## Calculated formation energy and density of crystals that contain titanium

Each of the 13 crystals that contain titanium in the table has its formation energy and density from a calculation with revTPSS, run in VASP 6.6.1.

| crystal | structure | formation energy (eV/atom) | density (g/cm³) |
|---|---|---|---|
| TiRu | CsCl type | -0.774 | 8.6 |
| TiCu3 | Fm-3m | -0.059 | 8.0 |
| TiMoN2 | P4/mmm | -0.948 | 7.3 |
| BaTi2PbO6 | I4mm | -2.755 | 7.1 |
| Ti2TaSi4Ge2 | C222 | -0.630 | 6.9 |
| TiVCN | R3m | -1.138 | 5.6 |
| Ti4P2IBr | P-6m2 | -0.798 | 5.5 |
| Zr3Ti2Si3 | P6_3/mcm | -0.964 | 5.5 |
| TiSi2SnO8 | Pmmm | -2.357 | 4.9 |
| Li2TiTeO6 | R3 | -2.032 | 4.7 |
| TiSi3O8 | C2/m | -2.749 | 4.2 |
| TiGe2O6 | C2/c | -2.104 | 4.1 |
| Ca2ZrTiO6 | P4/mmm | -3.122 | 4.0 |

As a rule, though not without exceptions, a higher formation energy goes with a higher density in this table. Li2TiTeO6 and BaTi2PbO6 go against the tendency. With -2.032 eV/atom against -2.755 eV/atom, the formation energy of Li2TiTeO6 is higher, while its density, 4.7 g/cm³, is lower than that of BaTi2PbO6, 7.1 g/cm³.

The 6 crystals that contain oxygen have a mean density of 4.8 g/cm³, the others one of 6.8 g/cm³. BaTi2PbO6 and TiSi3O8 have nearly the same formation energy, -2.755 eV/atom and -2.749 eV/atom, but clearly different densities: 7.1 g/cm³ and 4.2 g/cm³.